The table below gives the substitution energy, distance to the site's neighbours, change in volume per atom and density of states near the Fermi level of 8 indium-doped crystals that contain silver, calculated with PBEsol in VASP.

```
crystal	crystal structure	defect	substitution energy (eV)	mean distance to neighbours (Å)	change in volume (%)	DOS within 0.4 eV of the Fermi level (states/eV per atom)
Mg2Cd3Ag3	P-6m2	In-doped, cell of 24 atoms	0.1	2.99	0.72	0.276
Al3Ag	Cmmm	In-doped, cell of 32 atoms	0.4	2.92	1.51	0.340
Ag5Pb2O6	P-31m	In-doped, cell of 26 atoms	-1.5	2.19	-2.28	0.077
Ti2Ag	I4/mmm	In-doped, cell of 27 atoms	-0.3	2.92	0.92	0.825
AgW4	I4/mmm	In-doped, cell of 25 atoms	-0.9	2.99	0.83	0.758
La2CuAgSi2	P-6m2	In-doped, cell of 24 atoms	-0.2	2.53	1.22	0.676
Al2NiAgRu	I4mm	In-doped, cell of 25 atoms	-0.2	2.87	1.32	0.363
AgAu	R-3m	In-doped, cell of 32 atoms	-0.3	2.90	0.68	0.290
```

- In most cases, a crystal whose substitution energy is higher also has a larger change in volume per atom.
- Compare In-doped Mg2Cd3Ag3 with In-doped Ti2Ag: the substitution energy is 0.1 eV for In-doped Mg2Cd3Ag3 and -0.3 eV for In-doped Ti2Ag, so In-doped Mg2Cd3Ag3 has the higher substitution energy. Its change in volume per atom, however, is smaller, 0.72 % against 0.92 %.
- The change in volume per atom ranges from -2.28 % for In-doped Ag5Pb2O6 to 1.51 % for In-doped Al3Ag.

The energies refer to neutral defects, formed by exchanging atoms with the pure elements.